Using PET-OMat-S in UPET, we calculated the maximum zone-centre phonon frequency without LO shift and density of 14 crystals of three elements, which the table below summarizes.

\begin{tabular}{lrr}
\hline
crystal & max. phonon at Γ, no LO shift (cm⁻¹) & density (g/cm³) \\
\hline
Si6GeSn (P-42m) & 460.6 & 3.3 \\
Zn6PbS7 (R3m) & 329.2 & 4.5 \\
Ge2TeS (Pm) & 254.7 & 4.7 \\
In5As2P3 (R3m) & 307.6 & 4.9 \\
In5As2P3 (I-4m2) & 305.4 & 4.9 \\
Sc2ZnGa (Heusler) & 225.7 & 5.0 \\
Co3PdSi8 (Pmmm) & 378.7 & 5.2 \\
MnPBr (Pca2\_1) & 338.2 & 5.5 \\
CuAuI2 (R3m) & 137.8 & 6.8 \\
TiAlNi6 (Pmm2) & 326.7 & 7.7 \\
VCo4Ni5 (P4/mmm) & 242.1 & 8.6 \\
MnCoNi6 (Pmm2) & 288.1 & 8.8 \\
ThRh2Si2 (I4/mmm) & 387.3 & 9.5 \\
Ta3Co7W3 (R3m) & 352.2 & 14.6 \\
\hline
\end{tabular}

No systematic trend connects the maximum zone-centre phonon frequency without LO shift with the density in the table. Separating the 3 crystals that contain silicon from the rest gives a mean maximum zone-centre phonon frequency without LO shift of 408.9 cm⁻¹ for this group and 282.5 cm⁻¹ for the remainder. The highest maximum zone-centre phonon frequency without LO shift in the set belongs to Si6GeSn, at 460.6 cm⁻¹, while CuAuI2 has the lowest maximum zone-centre phonon frequency without LO shift, at 137.8 cm⁻¹.